Calculated densities of crystals of three elements

The table lists the densities of 17 crystals of three elements, calculated with PBEsol in VASP. The mean atomic mass is not a calculated result. It follows from the formula.

```
crystal            mean atomic mass (u)  density (g/cm³)
ZrTi3N4 (I4/mmm)                     36            6.016
YInN2 (Cm)                           58            7.164
LaNbO4 (C2/c)                        49            6.043
Mg2SnTe3 (Immm)                      92            5.482
Li2AlPd (F-43m)                      37            4.447
Ge2SnN4 (P2_1/m)                     46            5.536
Al2InN3 (Cm)                         35            4.847
NbMoN2 (P321)                        54            8.244
Fe2CoPd (R-3m)                       69            9.481
Al5AsP4 (Imm2)                       33            2.648
Pb3Te2Se (Immm)                     159            8.333
Zn4CuO5 (R3m)                        41            5.748
Ni3Si2Ge (Pmm2)                      51            7.135
SiCO4 (P2)                           17            3.003
Hg5Se2S3 (Cm)                       126            7.770
TaCr3Si4 (R3)                        56            7.274
Fe7CoNi6 (P4/mmm)                    57            8.871
```

A higher mean atomic mass mostly goes with a higher density in this table. Mg2SnTe3 has a higher mean atomic mass than NbMoN2 (92 u against 54 u). Its density is nevertheless lower: 5.482 g/cm³ against 8.244 g/cm³.

Density is mean atomic mass over volume per atom. For Mg2SnTe3 the mass is larger, but the volume per atom is 27.771 Å³ against 10.921 Å³ for NbMoN2, so Mg2SnTe3 comes out less dense. Hg5Se2S3 compared with Fe7CoNi6 is an exception too. Although the mean atomic mass of Hg5Se2S3 is higher (126 u against 57 u), its density is lower: 7.770 g/cm³ against 8.871 g/cm³. Hg5Se2S3 is the less dense of the two although its atoms are heavier. The reason is the volume per atom: 26.864 Å³ for Hg5Se2S3 against 10.723 Å³ for Fe7CoNi6. Fe2CoPd has the highest density in the table (9.481 g/cm³), and Al5AsP4 has the lowest density (2.648 g/cm³). The mean density is 3.981 g/cm³ among the 3 crystals that contain aluminium and 6.864 g/cm³ among the others.